Using MACE and MACE-MPA-0, we obtained the formation energy, mean nearest-neighbour distance and density of 12 crystals that contain iridium, listed in the table that follows.

```
crystal        structure  formation energy (eV/atom)  mean nearest-neighbour distance (Å)  density (g/cm³)
Al5Ni2CuPtIr          Cm                       -0.62                                2.480             8.10
InIr3         Cu3Au type                        0.12                                2.816            18.18
Al6Cu5Ir            Pmmm                       -0.31                                2.578             7.01
Au3Ir2              Immm                        0.44                                2.719            19.76
BaZrIr6Si4        P6/mmm                       -0.62                                2.560            12.35
PdIr3         Cu3Au type                        0.16                                2.738            19.54
PtIrO4              Pmmm                       -0.78                                1.997            11.15
CoIrRu              Imm2                        0.05                                2.625            14.77
Ir2Pb2O5          P4/mmm                       -0.73                                2.163            11.59
CoIrSi4           P4/mmm                       -0.48                                2.358             7.08
NiPdIr2Si3Ge          Pm                       -0.52                                2.403            10.19
Ir2Si2Ge          I4/mmm                       -0.35                                2.496            10.71
```

Looking at the mean nearest-neighbour distance, the largest value belongs to InIr3 (2.816 Å) and the smallest to PtIrO4 (1.997 Å). On the whole, the formation energy rises with the mean nearest-neighbour distance. One exception is given by BaZrIr6Si4 and CoIrSi4: the mean nearest-neighbour distance is larger for BaZrIr6Si4 (2.560 Å) than for CoIrSi4 (2.358 Å), while the formation energy is lower for BaZrIr6Si4 (-0.62 eV/atom) than for CoIrSi4 (-0.48 eV/atom). The tendency also fails for InIr3 compared with Au3Ir2. The mean nearest-neighbour distance of InIr3 is larger (2.816 Å against 2.719 Å), and yet its formation energy is lower than that of Au3Ir2 (0.12 eV/atom against 0.44 eV/atom).